We look at 8 crystals of space group P3m1 in this table. The density of states near the Fermi level and density of states at the Fermi level were calculated with r2SCAN+rVV10, using VASP. The structures used here come from an earlier relaxation with PBE+D3(BJ). The mean atomic mass is not a calculated result. It follows from the formula.

| crystal | DOS within 0.2 eV of the Fermi level (states/eV per atom) | DOS at the Fermi level (states/eV per atom) | mean atomic mass (u) |
|---|---|---|---|
| VWTe2S2 | 0.15 | 0.19 | 92 |
| MoSnSe2S2 | 0.19 | 0.22 | 73 |
| TaMoSe2S2 | 0.41 | 0.47 | 83 |
| NbMoSe2S2 | 0.45 | 0.47 | 68 |
| ReMoSe2S2 | 0.47 | 0.51 | 84 |
| ReWSe2S2 | 0.49 | 0.52 | 99 |
| HfReSe2S2 | 0.50 | 0.56 | 98 |
| Re2TeSe3 | 0.63 | 0.66 | 123 |

Crystals with a higher density of states at the Fermi level tend to have a higher density of states near the Fermi level as well. Among the crystals that contain rhenium, 4 in all, the mean density of states at the Fermi level is 0.56 states/eV per atom. Among the others it is 0.34 states/eV per atom.